### Computed shear modulus and mean nearest-neighbour distance for crystals of space group Pm-3m that contain tin

Using MACE-MPA-0 in MACE 0.3.16, we calculated the shear modulus and mean nearest-neighbour distance of 10 crystals of space group Pm-3m that contain tin, and the results are listed below.

```
crystal	shear modulus (GPa)	mean nearest-neighbour distance (Å)
Ca3SnO	44.4	2.64
TiV3Co8Sn4	26.8	2.60
Sn4Se3S	20.1	3.00
Ni2AuSn	30.6	2.66
Nb15Sn	24.7	2.85
ScSn3As4	34.7	2.86
Sr3SnO	36.9	2.79
Ba3SnO	24.1	2.97
Ti3SnC	69.9	2.28
Sn	16.2	3.08
```

There is a general tendency for the mean nearest-neighbour distance to be smaller in crystals whose shear modulus is higher. Exceptions exist. Take Sr3SnO: its shear modulus, 36.9 GPa, is higher than that of TiV3Co8Sn4, 26.8 GPa. Yet its mean nearest-neighbour distance, 2.79 Å, is larger than that of TiV3Co8Sn4, 2.60 Å.